# Elastic constant C44, minimum optical phonon frequency and Grüneisen parameter of selected crystals of two elements

Using VASP at the PBEsol level, the elastic constant C44, minimum optical phonon frequency and Grüneisen parameter were obtained for 14 crystals of two elements. They are listed below.

| crystal | structure | C44 (GPa) | min. optical phonon at Γ (cm⁻¹) | Grüneisen parameter at 300 K |
|---|---|---|---|---|
| Au2Bi | cubic Laves | 32.9 | 19 | 3.21 |
| In2Se3 | R-3c | 12.7 | 45 | 1.27 |
| LaPt2 | cubic Laves | 86.4 | 59 | 2.42 |
| Zr3Hg | Pm-3n | 52.9 | 82 | 1.64 |
| Ag3Sn | Cu3Au type | 33.3 | 89 | 2.78 |
| Hf2Hg | I4/mmm | 99.9 | 90 | 1.58 |
| AgAu3 | Cu3Au type | 43.8 | 90 | 2.91 |
| ZrAu2 | I4/mmm | 68.6 | 106 | 2.29 |
| YPd3 | Cu3Au type | 79.8 | 128 | 2.14 |
| LiO | P6_3/mmc | 39.0 | 134 | 1.50 |
| RhO2 | rutile | 116.4 | 148 | 1.01 |
| MoB | I4_1/amd | 227.2 | 164 | 1.73 |
| V2Al | I4/mmm | 123.2 | 272 | 1.18 |
| TaP | WC type | 215.4 | 347 | 1.36 |

On the whole, the elastic constant C44 is higher where the minimum optical phonon frequency is higher. The tendency does not hold for LiO and LaPt2. Although LiO has the higher minimum optical phonon frequency of the two (134 cm⁻¹, 59 cm⁻¹), its elastic constant C44 of 39.0 GPa is lower than the 86.4 GPa of LaPt2. MoB has the highest elastic constant C44 in the table (227.2 GPa) and In2Se3 the lowest (12.7 GPa).